The table below lists the elastic constant C44, minimum optical phonon frequency and Young's modulus of 7 crystals of space group Pm-3m, all calculated with MACE-MPA-0 in MACE.

```
crystal  C44 (GPa)  min. optical phonon at Γ (cm⁻¹)  Young's modulus (GPa)
Sc3TlN       97.81                              108                  186.4
La3InO       36.07                               65                   94.5
Cr3InN       71.37                               34                  170.0
Sc3GaN      101.19                              168                  213.2
La3AlN       33.26                               44                   88.1
Sc3InN       97.48                              137                  188.6
Fe4P         26.58                             −154                  157.3
```

In general, the elastic constant C44 is higher where the minimum optical phonon frequency is higher, with some exceptions. Not every pair follows this rule. With 65 cm⁻¹ against 34 cm⁻¹, La3InO has a higher minimum optical phonon frequency than Cr3InN, but its elastic constant C44 is lower: 36.07 GPa compared with 71.37 GPa. Grouping the table shows a difference in minimum optical phonon frequency: a mean of 138 cm⁻¹ for the 3 crystals that contain scandium, and −3 cm⁻¹ for the rest. In the series Sc3GaN 168 cm⁻¹, Sc3InN 137 cm⁻¹, Sc3TlN 108 cm⁻¹, only one element changes, moving down a group of the periodic table, and the minimum optical phonon frequency falls at each step.

Imaginary phonon frequencies are listed in the table as negative numbers. Where such a value appears, the structure is not stable in the form given.